Below are 21 point defects in crystals that contain hafnium with their defect formation energy and outward shift of the neighbours, each calculated in UPET using PET-OMat-S.

| crystal | crystal structure | defect | defect formation energy (eV) | mean outward shift of neighbours (Å) |
|---|---|---|---|---|
| HfTiW4 | F-43m | Ti vacancy, cell of 23 atoms | 4.9 | 0.011 |
| HfMoC | P3m1 | Hf vacancy, cell of 26 atoms | 4.6 | 0.103 |
| HfTa4C5 | Immm | Ta vacancy (site 2 of 2), cell of 29 atoms | 4.3 | 0.053 |
| HfTaNb2C3 | R3m | Hf vacancy, cell of 27 atoms | 3.7 | 0.004 |
| ZrHf2W3N6 | P-6 | W-on-Hf antisite (site 2 of 2), cell of 36 atoms | 3.5 | −0.050 |
| Hf3TeS5 | – | S vacancy (site 4 of 5), sheet, cell of 26 atoms | 3.5 | 0.221 |
| Hf2NiPtGe2 | P-4m2 | Pt-on-Hf antisite, cell of 24 atoms | 3.1 | −0.006 |
| Hf3Se2S4 | – | Se vacancy, sheet, cell of 26 atoms | 3.0 | 0.253 |
| HfTa2Ge6 | C222 | Ta vacancy, cell of 35 atoms | 2.7 | −0.055 |
| Hf2Al3Cu | R-3m | Al vacancy, cell of 23 atoms | 2.5 | −0.070 |
| Hf5Ga3 | P6_3/mcm | Hf vacancy (8-fold site), cell of 31 atoms | 1.7 | −0.073 |
| HfPdSn | half-Heusler | Pd-on-Sn antisite, cell of 24 atoms | 1.7 | 0.062 |
| Hf2Si2PI | P4mm | Hf vacancy (next to 4 I and 4 Si), cell of 23 atoms | 1.6 | −0.042 |
| HfTiNbN3 | Imm2 | Nb-on-Ti antisite, cell of 30 atoms | 1.5 | 0.062 |
| Hf2Ta3NbN6 | P-6m2 | Nb-on-Hf antisite, cell of 48 atoms | 1.3 | −0.002 |
| Hf3TiSe8 | – | Ti-on-Hf antisite, sheet, cell of 36 atoms | 0.8 | −0.081 |
| HfH2 | I4/mmm | H vacancy, cell of 23 atoms | 0.7 | −0.027 |
| ZrHf2TiO8 | P2 | Zr-on-Hf antisite (site 2 of 2), cell of 36 atoms | 0.4 | 0.015 |
| SrHfSb2Te2 | P4mm | Te-on-Sb antisite, cell of 24 atoms | −0.2 | 0.029 |
| HfMoN2 | P-6m2 | Mo vacancy, cell of 31 atoms | −0.2 | 0.106 |
| HfTiO4 | I-4m2 | Hf-on-Ti antisite, cell of 30 atoms | −1.6 | 0.077 |

Of all entries, the Ti vacancy in HfTiW4 has the highest defect formation energy, 4.9 eV, and the Hf-on-Ti antisite in HfTiO4 the lowest, −1.6 eV. Knowing the defect formation energy of a crystal here says little about its outward shift of the neighbours. Splitting the table gives a mean defect formation energy of 4.2 eV for the 3 crystals that contain carbon and 1.7 eV for the rest. The defects are neutral. Their energies refer to atoms exchanged with the pure elements.